Below are the surface energy and mean nearest-neighbour distance for 11 films that contain aluminium. All values are my own calculations, done with r2SCAN in the unnamed plane-wave code.

```
crystal           crystal structure   film  surface energy (J/m²)  mean nearest-neighbour distance (Å)
LiAlO2(11-20)                  R-3m  5.6 Å                   2.20                               1.8368
GaAlN2(11-20)                   R3m  7.8 Å                   2.27                               1.8536
AlInSbN(11-20)                 P3m1  3.9 Å                   0.20                               2.0610
Al3InBAs5(11-20)                R3m  7.9 Å                   0.56                               2.3403
AlGa4As3P2(100)               I-4m2  5.9 Å                   0.86                               2.3863
Al2CoNi(110)                 P4/mmm  9.9 Å                   2.02                               2.4200
Al2Pt(100)                   I4/mcm  6.1 Å                   1.55                               2.4756
Al2Ru(010)                     Fddd  6.0 Å                   2.57                               2.5545
TaAl3(100)                   I4/mmm  3.8 Å                   2.19                               2.6659
Al3Ag(11-20)                  P-6m2  7.2 Å                   0.98                               2.6992
Th2Al(101)                   I4/mcm  4.5 Å                   1.30                               3.0535
```

Of all entries, Th2Al(101) comes out with the largest mean nearest-neighbour distance (3.0535 Å). The smallest mean nearest-neighbour distance is that of LiAlO2(11-20), at 1.8368 Å. In this set, knowing the surface energy of a crystal tells me little about its mean nearest-neighbour distance.